The values below are density of states near the Fermi level, maximum atomic spin moment and degree of spin polarisation near the Fermi level of 6 crystals that contain vanadium, computed with LDA as implemented in GPAW 26.7.0. These calculations start from structures relaxed with another method, PBE+D3(BJ). The mean atomic mass is not a calculated result but follows from the formula.

| crystal | structure | DOS within 0.2 eV of the Fermi level (states/eV per atom) | max. spin moment of an atom (μB) | degree of spin polarisation (%) | mean atomic mass (u) |
|---|---|---|---|---|---|
| VMoSe4 | P-6m2 | 0.435 | 0.55 | 17 | 77 |
| VPt2S6 | C2/m | 0.458 | 1.06 | 78 | 70 |
| VSn2Se3S3 | P3m1 | 0.271 | 1.10 | 61 | 69 |
| VPt2Se6 | C2/m | 0.524 | 1.29 | 71 | 102 |
| HfVPtTe6 | P3m1 | 0.514 | 1.46 | 52 | 132 |
| VPt2Te6 | C2/m | 0.622 | 1.62 | 50 | 134 |

The highest density of states near the Fermi level in the table belongs to VPt2Te6 (0.622 states/eV per atom), the lowest to VSn2Se3S3 (0.271 states/eV per atom). Crystals with a higher mean atomic mass mostly have a higher density of states near the Fermi level as well, though not without exception. Against this tendency, VMoSe4 combines a higher mean atomic mass than VPt2S6 (77 u against 70 u) with a density of states near the Fermi level that is lower (0.435 states/eV per atom against 0.458 states/eV per atom).